Point defects in crystals that contain silicon: change in volume per atom and distance to the site's neighbours

For 18 point defects in crystals that contain silicon, we calculated the change in volume per atom and distance to the site's neighbours with CHGNet 0.3.0 in the chgnet package, and the results are gathered in the table below.

| crystal | crystal structure | defect | change in volume (%) | mean distance to neighbours (Å) |
|---|---|---|---|---|
| TiSi2 | Cmcm | 6.25% Ga, +1.5% biaxial strain in the (010) plane | 0.70 | 2.669 |
| SiGe | Amm2 | 6.25% Sb, +1.5% biaxial strain in the (10-10) plane | 1.66 | 2.642 |
| SiGe2 | I-4m2 | 5% Sb | 1.49 | 2.624 |
| Si5Ge2Sn | R3m | In-doped, cell of 32 atoms | −0.15 | 2.566 |
| SiGe2Sn | P6_3mc | 12.5% Nb, +0.8% biaxial strain in the (0001) plane | −0.23 | 2.496 |
| Si | C2/m | 3.12% Ga | 0.57 | 2.480 |
| Mn3Si | Fm-3m | Ge-doped, cell of 32 atoms | 0.49 | 2.476 |
| Si5Ge | C2/m | 10% As | 0.73 | 2.430 |
| SiGeN2O | P2_1 | 25% S | 9.50 | 2.273 |
| LiSiNO | Pca2_1 | Cd-doped, cell of 32 atoms | 3.91 | 2.210 |
| Si11Ge | P-4m2 | 9.09% B | −6.55 | 2.109 |
| SiGe5 | Imm2 | 20% B | −3.52 | 2.093 |
| NbSi2C3 | I-4m2 | Ta-doped, cell of 30 atoms | −0.19 | 2.093 |
| SiC | zinc blende | 12.5% V | 0.89 | 1.928 |
| Si3GeO8 | C2/m | 16.7% Al | 1.74 | 1.890 |
| Si3Ge3N8 | Pm | 12.5% C | 1.60 | 1.814 |
| WSiO4 | I-4m2 | Al-doped, cell of 24 atoms | 6.85 | 1.753 |
| Si5GeN8 | Cc | B-doped, cell of 28 atoms | −2.29 | 1.607 |

For the change in volume per atom, the two extremes are SiGeN2O with 25% S, at 9.50 %, and Si11Ge with 9.09% B, at −6.55 %. Knowing the distance to the site's neighbours of a crystal here tells us little about its change in volume per atom. For the 4 crystals that contain oxygen, the mean change in volume per atom comes to 5.50 %. The remaining crystals average −0.34 %.